Calculated mean nearest-neighbour distance, formation energy and lattice parameter c of crystals of space group I-42d that contain sulfur

The table below lists the mean nearest-neighbour distance, formation energy and lattice parameter c of 10 crystals of space group I-42d that contain sulfur, as calculated with PET-OMat-S+D3(BJ) in UPET.

<table>
<tr><th>crystal</th><th>mean nearest-neighbour distance (Å)</th><th>formation energy (eV/atom)</th><th>c (Å)</th></tr>
<tr><td>Cd2TeS</td><td>2.620</td><td>-0.504</td><td>12.316</td></tr>
<tr><td>Cd2SeS</td><td>2.570</td><td>-0.615</td><td>11.965</td></tr>
<tr><td>InAgS2</td><td>2.495</td><td>-0.487</td><td>11.242</td></tr>
<tr><td>LiInS2</td><td>2.412</td><td>-1.047</td><td>11.140</td></tr>
<tr><td>AgGaS2</td><td>2.349</td><td>-0.577</td><td>10.370</td></tr>
<tr><td>CuInS2</td><td>2.341</td><td>-0.547</td><td>11.056</td></tr>
<tr><td>SiS2</td><td>2.140</td><td>-0.751</td><td>8.720</td></tr>
<tr><td>AgBS2</td><td>2.084</td><td>-0.347</td><td>8.526</td></tr>
<tr><td>LiBS2</td><td>2.039</td><td>-0.942</td><td>8.053</td></tr>
<tr><td>CuBS2</td><td>2.010</td><td>-0.457</td><td>8.916</td></tr>
</table>

The lattice parameter c ranges from 8.053 Å for LiBS2 to 12.316 Å for Cd2TeS. In most cases, the crystals whose lattice parameter c is larger are also those whose mean nearest-neighbour distance is larger. The tendency does not hold in every case. Compare CuBS2 and AgBS2: the former has the larger lattice parameter c (8.916 Å against 8.526 Å), but its mean nearest-neighbour distance is smaller (2.010 Å against 2.084 Å). The mean lattice parameter c is 8.498 Å among the 3 crystals that contain boron and 10.973 Å among the rest.